Computed work function and density of states near the Fermi level for films that contain niobium

Table 1 lists the work function and density of states near the Fermi level of 10 films that contain niobium, calculated at the r2SCAN level with the unnamed plane-wave code. The crystal structures used here had previously been relaxed with PBE.

| crystal | crystal structure | film | work function (eV) | DOS within 0.2 eV of the Fermi level (states/eV per atom) |
|---|---|---|---|---|
| Nb2W3(010) | Fmmm | 6.8 Å | 4.8 | 0.99 |
| NbSiC2(11-20) | P3m1 | 6.4 Å | 4.3 | 0.19 |
| Ta4NbC5(100) | C2/m | 13.7 Å | 4.2 | 0.25 |
| NbMo2CN2(11-20) | P3m1 | 4.4 Å | 4.0 | 0.60 |
| Nb2CN(100) | Imm2 | 7.5 Å | 4.0 | 0.68 |
| HfNb2VC4(11-20) | R3m | 6.3 Å | 3.8 | 0.42 |
| HfNbCN(11-20) | R3m | 4.8 Å | 3.6 | 0.43 |
| TiNbInC(11-20) | P-6m2 | 7.9 Å | 3.6 | 0.50 |
| ZrHfNbN3(11-20) | P3m1 | 4.8 Å | 3.5 | 0.45 |
| La2ScNbTe2(100) | – | 9 Å, Nb at the surface | 3.0 | 0.98 |

Among the crystals listed, the largest work function is found for Nb2W3(010), at 4.8 eV, while La2ScNbTe2(100) has the smallest, at 3.0 eV. Within this set, the work function shows no evident dependence on the density of states near the Fermi level. Although their densities of states near the Fermi level are almost equal, 0.99 states/eV per atom for Nb2W3(010) and 0.98 states/eV per atom for La2ScNbTe2(100), the work functions differ markedly: 4.8 eV against 3.0 eV.